### Sheets that contain sulfur and their band gap and ionisation energy

The table lists 10 sheets that contain sulfur together with their band gap and ionisation energy, as calculated with rev-vdW-DF2 in VASP. For the geometry, we relied on structures relaxed earlier with PBE+D3(BJ).

| crystal | form | band gap (eV) | ionisation energy (eV) |
|---|---|---|---|
| SnS2 | 3 layers | 1.42 | 6.8 |
| ZrSnS4 | 2 layers | 0.16 | 6.7 |
| ZrS2 | parallel, S over a deeper S | 0.98 | 6.5 |
| Hf3TiS8 | single layer | 0.58 | 6.3 |
| Bi2S3 | 2 layers | 0.70 | 6.2 |
| GaS | 2 layers | 2.06 | 6.2 |
| MoS2 | single layer | 1.79 | 6.1 |
| Sb2S3 | 2 layers | 0.54 | 5.8 |
| WS2 | 3 layers | 1.11 | 5.4 |
| WTeS | 2 layers | 0.94 | 4.9 |

GaS comes out on top for band gap with 2.06 eV, while ZrSnS4 sits at the bottom with 0.16 eV. As far as this table goes, the band gap and the ionisation energy look unrelated.